The Fermi velocity and density of states near the Fermi level below were calculated for 6 crystals of two elements with PBEsol, using FLEUR MaX-R8.1. Structures come from an earlier relaxation with PBE. Mean atomic masses come from the formulas, not from the calculations.

| crystal | structure | mean Fermi velocity (×10⁵ m/s) | DOS within 0.2 eV of the Fermi level (states/eV per atom) | mean atomic mass (u) |
|---|---|---|---|---|
| NiW3 | Cu3Au type | 5.12 | 0.801 | 152.6 |
| SrHg | CsCl type | 6.04 | 0.680 | 144.1 |
| YTe | WC type | 2.69 | 1.351 | 108.3 |
| ZnPd | P4/mmm | 10.54 | 0.222 | 85.9 |
| MnP | NiAs type | 3.17 | 0.830 | 43.0 |
| TiAl | P4/mmm | 3.69 | 0.913 | 37.4 |

Where the density of states near the Fermi level is higher, the Fermi velocity is usually lower. One exception is TiAl compared with MnP: a higher density of states near the Fermi level (0.913 states/eV per atom against 0.830 states/eV per atom), but a higher Fermi velocity (3.69 ×10⁵ m/s against 3.17 ×10⁵ m/s). The highest Fermi velocity belongs to ZnPd at 10.54 ×10⁵ m/s, the lowest Fermi velocity to YTe at 2.69 ×10⁵ m/s.